**Comparing distance to the site's neighbours and change in volume per atom across point defects in crystals that contain carbon**

This table lists the distance to the site's neighbours and change in volume per atom of 9 point defects in crystals that contain carbon. The values were calculated with PET-OMAD-S in UPET.

```
crystal      crystal structure                      defect  mean distance to neighbours (Å)  change in volume (%)
Ti3Nb3Al2C4               P3m1                       25% N                             2.16                  -1.3
Zr3HfC4                  Pm-3m  Nb-doped, cell of 32 atoms                             2.29                  -0.8
Hf5CN4                    R-3m                       25% O                             2.34                   0.4
Zr2SnC                P6_3/mmc                      25% Sc                             2.30                   0.2
TaNbC2                    C2/m                    12.5% Mo                             2.23                  -0.4
TaNb3C4                   Pmm2   V-doped, cell of 32 atoms                             2.18                  -1.1
Zr2Hf2CN3                 P3m1  Bi-doped, cell of 32 atoms                             2.43                   2.3
Ti4Mo4C5                    Cm  Hf-doped, cell of 26 atoms                             2.23                   1.2
Nb2GaC                P6_3/mmc                      25% Al                             2.99                   0.3
```

In most cases, a larger distance to the site's neighbours goes with a larger change in volume per atom. One exception can be seen when Zr2SnC with 25% Sc is compared with Hf-doped Ti4Mo4C5. Zr2SnC with 25% Sc has the larger distance to the site's neighbours, 2.30 Å against 2.23 Å. But its change in volume per atom is smaller, 0.2 % against 1.2 %. Nb2GaC with 25% Al has a distance to the site's neighbours of 2.99 Å. This is the largest distance to the site's neighbours in the table. Ti3Nb3Al2C4 with 25% N has the smallest distance to the site's neighbours, at 2.16 Å.